## Computed effective electron mass, band gap, volume per atom and density for crystals that contain tin

The table below lists the effective electron mass, band gap, volume per atom and density of 7 crystals that contain tin, all calculated with r2SCAN+D3(BJ) in the unnamed plane-wave code.

| crystal | structure | electron mass (mₑ) | band gap (eV) | volume per atom (Å³) | density (g/cm³) |
|---|---|---|---|---|---|
| Sn4TeS7 | P3m1 | 0.442 | 1.058 | 24.485 | 4.673 |
| Zr2Sn2SeS7 | P3m1 | 0.645 | 1.021 | 23.260 | 4.303 |
| Hf2Sn2SeS7 | P3m1 | 0.544 | 1.049 | 23.097 | 5.379 |
| Li2SnF6 | P321 | 0.774 | 6.468 | 11.077 | 4.107 |
| Si2GeSn3N8 | Cm | 0.262 | 1.668 | 10.881 | 6.508 |
| Li6SiSn2F18 | P3 | 0.968 | 6.651 | 10.565 | 3.779 |
| Li6Si2SnF18 | P3 | 1.565 | 7.134 | 10.011 | 3.431 |

There is a general tendency for the density to be lower in crystals whose effective electron mass is larger. This is not without exceptions. Hf2Sn2SeS7, whose effective electron mass of 0.544 mₑ is larger than that of Sn4TeS7 (0.442 mₑ), has a density of 5.379 g/cm³, which is higher than the 4.673 g/cm³ of Sn4TeS7.

Taken separately, the 3 crystals that contain fluorine average 1.102 mₑ in effective electron mass, and the rest average 0.473 mₑ. The effective electron mass is largest for Li6Si2SnF18, at 1.565 mₑ, and smallest for Si2GeSn3N8, at 0.262 mₑ.